Table of volume per atom and density for crystals that contain bismuth

The following table covers 11 crystals that contain bismuth. Their volume per atom and density are not measured values but results of PBEsol calculations that I carried out with the unnamed code.

```
crystal	volume per atom (Å³)	density (g/cm³)
Ni2SnBi (P-6m2)	17.71	10.4
InBi (Pmmn)	28.96	9.3
Ge2BiSbSe5 (Cm)	25.98	6.2
AlGa7Bi8 (P-4m2)	31.79	7.1
TaNbBi2 (Cm)	22.36	12.8
In3Ag3BiSb (Pmm2)	23.48	8.8
Th5Bi3 (P6_3/mcm)	30.81	12.0
In4Bi3Sb (P-43m)	37.08	6.8
AlBiS3 (R3c)	20.94	5.3
TiPbBi2O6 (Pmm2)	16.89	7.6
AgBiO3 (R-3)	14.43	8.4
```

The density ranges from 5.3 g/cm³ for AlBiS3 to 12.8 g/cm³ for TaNbBi2. In this table, the volume per atom and the density show no clear relation to each other. Density can be written as mean atomic mass over volume per atom. Expressed in u and Å³, this ratio becomes a density in g/cm³ after multiplication by 1.6605. Such calculations cannot establish that all of these crystals can be made. Some of them have only been described on paper.